Listed below are the bulk modulus, formation energy and mean nearest-neighbour distance of 6 crystals of three elements, as calculated with SevenNet-0 in SevenNet.

```
crystal	bulk modulus (GPa)	formation energy (eV/atom)	mean nearest-neighbour distance (Å)
LaGdO3 (P3m1)	117.10	-3.46	2.37
TiInO3 (R3c)	127.40	-2.23	2.01
SiCO4 (F-43m)	195.44	-1.74	1.42
Hf2SeN2 (P-3m1)	164.61	-1.71	2.29
ZnGeO3 (R-3)	162.55	-1.59	1.92
Sr2MgSb2 (Cmc2_1)	30.41	-0.92	3.07
```

At the top end of the bulk modulus range stands SiCO4 with 195.44 GPa. The bottom end is Sr2MgSb2 with 30.41 GPa. As a tendency, bulk modulus drops as mean nearest-neighbour distance grows. Entries with a larger mean nearest-neighbour distance generally show a lower bulk modulus. Against this tendency, Hf2SeN2 has a larger mean nearest-neighbour distance than TiInO3 (2.29 Å against 2.01 Å) but a higher bulk modulus (164.61 GPa against 127.40 GPa).